Ionisation energy, minimum direct gap and surface energy of films that contain carbon

Here are the ionisation energy, minimum direct gap and surface energy for 15 films that contain carbon. All values were calculated with r2SCAN, using the unnamed plane-wave code.

| crystal | crystal structure | film | ionisation energy (eV) | minimum direct gap (eV) | surface energy (J/m²) |
|---|---|---|---|---|---|
| Zr2TaSiC4(11-20) | P3m1 | 6.8 Å | 3.40 | 0.228 | 1.61 |
| Si4GeC(110) | P-1 | 13.8 Å | 5.02 | 0.251 | 2.09 |
| WMoSi2C4(11-20) | P3m1 | 4.6 Å | 4.89 | 0.355 | 2.13 |
| Ga2CO(11-20) | R3m | 6.6 Å | 5.29 | 0.379 | 1.29 |
| YCN(010) | C2/m | 9.3 Å | 2.89 | 0.537 | 1.34 |
| Mg2C(111) | antifluorite | 9.4 Å | 2.98 | 0.867 | 0.97 |
| Si7C(010) | Cm | 3.6 Å | 5.23 | 0.972 | 1.04 |
| Sc2SeC(11-20) | R3m | 9.5 Å | 3.82 | 1.095 | 0.72 |
| SiC(100) | C2/m | 10.0 Å | 4.34 | 1.446 | 1.33 |
| Al2CS(11-20) | R3m | 6.9 Å | 4.91 | 1.515 | 1.31 |
| CdCN2(11-20) | R-3m | 15.9 Å | 5.06 | 2.548 | 0.57 |
| Na5LiC6(010) | Imm2 | 12.1 Å | 4.89 | 3.760 | 0.45 |
| ZnCN2(110) | I-42d | 15.5 Å | 6.30 | 3.828 | 0.42 |
| KSrCO3F(11-20) | P-6m2 | 13.1 Å | 5.74 | 4.275 | 0.51 |
| CsCN(010) | Amm2 | 14.4 Å | 6.00 | 5.203 | 0.16 |

The smallest minimum direct gap belongs to Zr2TaSiC4(11-20), at 0.228 eV. The largest belongs to CsCN(010), at 5.203 eV. On the whole, the surface energy tends to be lower where the minimum direct gap is larger.

This does not hold for SiC(100) and Mg2C(111). Although SiC(100) has a larger minimum direct gap, 1.446 eV against 0.867 eV, its surface energy of 1.33 J/m² is higher than the 0.97 J/m² of Mg2C(111). The same happens with WMoSi2C4(11-20) and Zr2TaSiC4(11-20). Although WMoSi2C4(11-20) has a larger minimum direct gap than Zr2TaSiC4(11-20) (0.355 eV versus 0.228 eV), it has a surface energy of 2.13 J/m², which is higher than the 1.61 J/m² found for Zr2TaSiC4(11-20). Taking the 5 crystals that contain silicon on their own, their minimum direct gap averages 0.650 eV, against 2.401 eV for the rest.